Arsenic-doped crystals that contain antimony compared by distance to the site's neighbours and change in volume per atom

For this comparison I took 9 arsenic-doped crystals that contain antimony and calculated their distance to the site's neighbours and change in volume per atom with PBEsol, using VASP.

\begin{tabular}{lrrrr}
\hline
crystal & crystal structure & defect & mean distance to neighbours (Å) & change in volume (\%) \\
\hline
CuSbS2 & Pnma & As-doped, cell of 32 atoms & 2.5657 & 2.32 \\
SrCuSb & P6\_3/mmc & As-doped, cell of 24 atoms & 2.4533 & -1.68 \\
AlGa2Sb2P & P3m1 & As-doped, cell of 24 atoms & 2.4720 & -2.04 \\
CdSb2O6 & P-31m & As-doped, cell of 27 atoms & 1.8678 & -2.18 \\
In2SbP & P-4m2 & As-doped, cell of 32 atoms & 2.6368 & -1.23 \\
Au5Sb & R32 & As-doped, cell of 24 atoms & 2.9077 & -1.35 \\
Al5In3Sb8 & Pm & As-doped, cell of 32 atoms & 2.5660 & -1.43 \\
InSb & wurtzite & As-doped, cell of 36 atoms & 2.6792 & -1.18 \\
MnPtSb & half-Heusler & As-doped, cell of 24 atoms & 2.5711 & -1.35 \\
\hline
\end{tabular}

If I sort the table by distance to the site's neighbours, As-doped Au5Sb comes out on top at 2.9077 Å and As-doped CdSb2O6 at the bottom at 1.8678 Å. Crystals with a larger change in volume per atom mostly turn out to have a larger distance to the site's neighbours as well. The tendency does not hold for As-doped CuSbS2 compared with As-doped Au5Sb. Although the change in volume per atom of As-doped CuSbS2 is larger (2.32 % against -1.35 %), its distance to the site's neighbours, 2.5657 Å, is smaller than the 2.9077 Å of As-doped Au5Sb.